I computed the substitution energy, distance to the site's neighbours and gap between filled and empty levels for 6 point defects in crystals that contain oxygen with PBEsol, using the unnamed code, and collect the results in the following table.

```
crystal	crystal structure	defect	substitution energy (eV)	mean distance to neighbours (Å)	gap between filled and empty levels (eV)
Y3BiO3	C2/m	Se-doped, cell of 28 atoms	3.6	2.7314	0.19
Ta2O5	C2/c	Na-doped, cell of 28 atoms	13.0	2.2489	0.03
HfGeO4	I4_1/a	F-doped, cell of 24 atoms	1.5	2.0828	0.00
Ca2SnO4	Pbam	H-doped, cell of 56 atoms	5.1	2.0093	0.00
ScGa2InO6	R3	Ge-doped, cell of 40 atoms	6.3	1.9929	0.00
GeO2	P4_12_12	Nb-doped, cell of 24 atoms	-1.4	1.8513	0.00
```

The distance to the site's neighbours is largest for Se-doped Y3BiO3, with 2.7314 Å, and smallest for Nb-doped GeO2, with 1.8513 Å. Crystals with a larger distance to the site's neighbours mostly have a larger gap between filled and empty levels as well.

I treat the defects as neutral and take the pure elements as the source and sink of exchanged atoms.